**Computed interlayer binding energy, layer spacing, mean nearest-neighbour distance and minimum direct gap in sheets that contain iodine**

Calculations with PBE+D3(BJ) in VASP give the interlayer binding energy, layer spacing, mean nearest-neighbour distance and minimum direct gap of the 6 sheets that contain iodine listed here.

```
crystal                          form  binding energy of the two layers (J/m²)  layer spacing (Å)  mean nearest-neighbour distance (Å)  minimum direct gap (eV)
Zn2PI           turned 180°, I over I                                     0.31               7.04                                 2.41                      0.7
Hf2IBrN2          parallel, I over Br                                     0.25              10.52                                 2.41                      1.9
CuI             turned 180°, I over I                                     0.22               7.71                                 2.59                      1.9
CdI2      parallel, I over a deeper I                                     0.21               6.86                                 3.00                      2.5
PbI2               parallel, I over I                                     0.12               7.88                                 3.24                      2.6
MgI2      parallel, I over a deeper I                                     0.21               6.85                                 2.91                      3.9
```

The minimum direct gap ranges from 0.7 eV for Zn2PI to 3.9 eV for MgI2. The interlayer binding energy and the minimum direct gap broadly move in opposite directions: where the interlayer binding energy is higher, the minimum direct gap is mostly smaller. The trend does not hold everywhere. Compared with PbI2, MgI2 has a higher interlayer binding energy (0.21 J/m² against 0.12 J/m²), but its minimum direct gap is larger (3.9 eV against 2.6 eV).